## Computed volume per atom and density for a set of crystals of space group Cm

We calculated the volume per atom and density of 9 crystals of space group Cm with PBE, using GPAW, and the results are collected in the following table. The mean atomic mass listed in the table follows from the composition and requires no calculation.

```
crystal	volume per atom (Å³)	mean atomic mass (u)	density (g/cm³)
CdPb3TeSe3	31.0	137	7.344
GePb3TeSe3	30.7	132	7.158
Al3In3Bi3As2P	30.6	103	5.573
Li3PSe3S	22.6	40	2.946
ZrSi5Ge4C2	18.6	46	4.058
BaSrHfTiO6	13.6	55	6.671
ZrTi3O8	12.9	30	3.891
HfNb5C5	12.4	64	8.536
AlB2N3	8.8	15	2.840
```

The data suggest that the density is generally higher in crystals whose mean atomic mass is higher. Not all crystals follow this pattern. The mean atomic mass is higher for GePb3TeSe3 (132 u) than for HfNb5C5 (64 u), whereas the density of GePb3TeSe3 (7.158 g/cm³) is lower than that of HfNb5C5 (8.536 g/cm³). Density equals the mean atomic mass divided by the volume per atom. For GePb3TeSe3, the heavier atoms are outweighed by a volume per atom of 30.7 Å³, compared with 12.4 Å³ for HfNb5C5, and GePb3TeSe3 is therefore the less dense crystal. The density is highest for HfNb5C5 (8.536 g/cm³) and lowest for AlB2N3 (2.840 g/cm³).